Crystals with the fluorite structure: bulk modulus, elastic constant C44, volume per atom and transverse speed of sound

The table lists bulk modulus, elastic constant C44, volume per atom and transverse speed of sound for 11 crystals with the fluorite structure. All values were calculated with LDA in Quantum ESPRESSO 7.5. LDA typically underestimates volumes a little. This makes densities slightly high.

\begin{tabular}{lrrrr}
\hline
crystal & bulk modulus (GPa) & C44 (GPa) & volume per atom (Å³) & transverse speed of sound (km/s) \\
\hline
BaCl2 & 38.97 & 12 & 30.341 & 1.914 \\
SrCl2 & 44.23 & 12 & 26.187 & 2.238 \\
CaCl2 & 50.31 & 8 & 23.066 & 2.550 \\
NiGe2 & 133.76 & 38 & 14.753 & 2.178 \\
LaH2 & 70.02 & 48 & 14.319 & 2.453 \\
HgF2 & 119.73 & 11 & 13.582 & 1.395 \\
NiSi2 & 166.00 & 79 & 12.737 & 3.305 \\
CdF2 & 127.03 & 26 & 12.466 & 2.319 \\
CaH2 & 50.34 & 33 & 12.388 & 4.278 \\
CoSi2 & 203.91 & 98 & 12.225 & 3.838 \\
VH2 & 200.64 & 105 & 5.888 & 4.479 \\
\hline
\end{tabular}

Sorting by bulk modulus roughly reverses the order by volume per atom. The crystals with a higher bulk modulus mostly show a smaller volume per atom. The trend fails for NiGe2 and CaH2. By bulk modulus, NiGe2 is ahead: 133.76 GPa against 50.34 GPa. By volume per atom, the result is larger for NiGe2: 14.753 Å³ against 12.388 Å³. Compare CaCl2 and CaH2. Their bulk moduli are 50.31 GPa and 50.34 GPa, nearly equal. Their volumes per atom are 23.066 Å³ and 12.388 Å³, clearly apart.